Computed isotopically pure lattice thermal conductivity at 300 K, minimum optical phonon frequency, maximum zone-centre phonon frequency without LO shift and formation energy for crystals of space group Imm2

Listed below are 8 crystals of space group Imm2 together with their isotopically pure lattice thermal conductivity at 300 K, minimum optical phonon frequency, maximum zone-centre phonon frequency without LO shift and formation energy, as calculated with r2SCAN using the unnamed code.

```
crystal     lattice thermal conductivity at 300 K, single isotopes (W/(m K))  min. optical phonon at Γ (cm⁻¹)  max. phonon at Γ, no LO shift (cm⁻¹)  formation energy (eV/atom)
Cu2SnTe3                                                                7.76                               48                                184.73                      -0.173
In3Sb2As                                                               12.24                               43                                209.08                      -0.278
Ga3Sb2As                                                               22.58                               60                                253.58                      -0.288
GaIn4Sb2P3                                                             10.72                               34                                314.31                      -0.278
GaIn4As2P3                                                             20.54                               47                                334.34                      -0.385
Cu2SnS3                                                                 6.42                               65                                350.08                      -0.442
Ga2Se2S                                                                10.46                               84                                388.93                      -0.742
AuSi2P3                                                                 9.11                               41                                524.45                      -0.177
```

In general, a higher formation energy goes with a lower minimum optical phonon frequency, although the trend is not strict. One counterexample is Cu2SnTe3, whose formation energy of -0.173 eV/atom is higher than that of GaIn4Sb2P3 (-0.278 eV/atom). Its minimum optical phonon frequency of 48 cm⁻¹ is nevertheless higher than the 34 cm⁻¹ found for GaIn4Sb2P3.

Of the crystals in the table, 4 contain gallium. Their mean formation energy is -0.423 eV/atom, against -0.268 eV/atom for the others. Of all entries, Cu2SnTe3 shows the highest formation energy and Ga2Se2S the lowest, with values of -0.173 eV/atom and -0.742 eV/atom.